Table of longitudinal speed of sound, bulk modulus and band gap for crystals that contain oxygen

Listed are 9 crystals that contain oxygen and their longitudinal speed of sound, bulk modulus and band gap. The calculations used PBE and were carried out in CP2K 2026.2.

```
crystal,structure,longitudinal speed of sound (km/s),bulk modulus (GPa),band gap (eV)
LiNbO3,R3c,6.1,98.1,3.50
ZrSeO,P4/nmm,6.0,143.2,0.60
GeO2,P3_221,4.3,40.5,3.10
HfNbO4,Cmmm,6.8,221.8,0.00
Ba2TiTaO6,Fm-3m,6.4,160.3,0.00
MgTiO3,cubic perovskite,9.2,180.6,1.51
MgTiO3,R-3,8.5,159.3,3.56
K2NbBiO6,Fm-3m,6.2,96.2,0.00
GaPO4,I-4,4.3,28.0,4.52
```

There is a broad trend in the table. A higher longitudinal speed of sound tends to go with a higher bulk modulus, though not in every case. Compare K2NbBiO6 with ZrSeO. With 6.2 km/s against 6.0 km/s, K2NbBiO6 has the higher longitudinal speed of sound. Its bulk modulus, however, is lower, at 96.2 GPa against 143.2 GPa. Splitting the table helps here. The 3 crystals that contain titanium have a mean longitudinal speed of sound of 8.0 km/s, the others one of 5.6 km/s.